## Calculated distance to the site's neighbours and change in volume per atom for point defects in crystals that contain germanium

Values of distance to the site's neighbours and change in volume per atom for 8 point defects in crystals that contain germanium are given below. They were computed with MACE 0.3.16 using MACE-MPA-0.

```
crystal     crystal structure                      defect  mean distance to neighbours (Å)  change in volume (%)
Pt2SiGe                P2_1/m                    6.25% Zn                            2.734                   0.4
Ge2Sn3C                  P3m1  Sb-doped, cell of 24 atoms                            2.624                   0.7
ZnAg2GeSe4                I-4  Sn-doped, cell of 40 atoms                            2.590                   1.1
Si5Ge6Sn                   C2  Ga-doped, cell of 48 atoms                            2.454                  −0.8
YRh2Ge2                I4/mmm                      25% Si                            2.397                  −1.9
MgGeP2                  I-42d  Be-doped, cell of 40 atoms                            2.257                  −1.9
Si4Ge3C                    Pm   B-doped, cell of 32 atoms                            2.101                   0.6
Si2GeN4                 I-42d                      25% In                            2.075                  11.0
```

Among the crystals listed, distance to the site's neighbours is largest for Pt2SiGe with 6.25% Zn and smallest for Si2GeN4 with 25% In, with 2.734 Å and 2.075 Å respectively. Across the listed crystals, change in volume per atom and distance to the site's neighbours vary without a clear connection.